## Calculated effective hole mass, mean nearest-neighbour distance and effective electron mass of sheets that contain sulfur

This table lists the effective hole mass, mean nearest-neighbour distance and effective electron mass of 13 sheets that contain sulfur, which I calculated with PBE+D3(BJ) in the unnamed code.

| crystal | form | hole mass (mₑ) | mean nearest-neighbour distance (Å) | electron mass (mₑ) |
|---|---|---|---|---|
| LuBiS2O | single layer | 0.1 | 2.45 | 0.14 |
| ZrHf2Te2S4 | single layer | 0.2 | 2.62 | 0.38 |
| ZrHf2TiS8 | single layer | 0.2 | 2.50 | 0.52 |
| In4TeSe2S | single layer | 0.3 | 2.64 | 0.20 |
| Sb4Se3S3 | 2 layers | 0.3 | 2.72 | 0.14 |
| PtSnSe2S2 | 2 layers | 0.3 | 2.48 | 0.52 |
| W2MoSeS5 | single layer | 0.5 | 2.42 | 0.42 |
| ZnGa2S4 | 2 layers | 0.6 | 2.28 | 0.19 |
| Mo3Se2S4 | single layer | 0.6 | 2.43 | 0.53 |
| W4S3O5 | 2 layers | 0.8 | 2.13 | 0.39 |
| NbReMoS6 | 3 layers | 0.9 | 2.40 | 0.82 |
| SiS2 | single layer | 1.4 | 2.14 | 0.49 |
| Ga2SeS | 4 layers | 4.3 | 2.39 | 0.19 |

The effective hole mass is largest for Ga2SeS, at 4.3 mₑ, and smallest for LuBiS2O, at 0.1 mₑ. Crystals with a larger mean nearest-neighbour distance mostly have a smaller effective hole mass. In4TeSe2S has a larger mean nearest-neighbour distance than LuBiS2O (2.64 Å against 2.45 Å), yet its effective hole mass is larger (0.3 mₑ against 0.1 mₑ). The mean nearest-neighbour distance hardly differs between NbReMoS6 and Ga2SeS, at 2.40 Å and 2.39 Å, yet the effective hole mass is 0.9 mₑ for NbReMoS6 and 4.3 mₑ for Ga2SeS.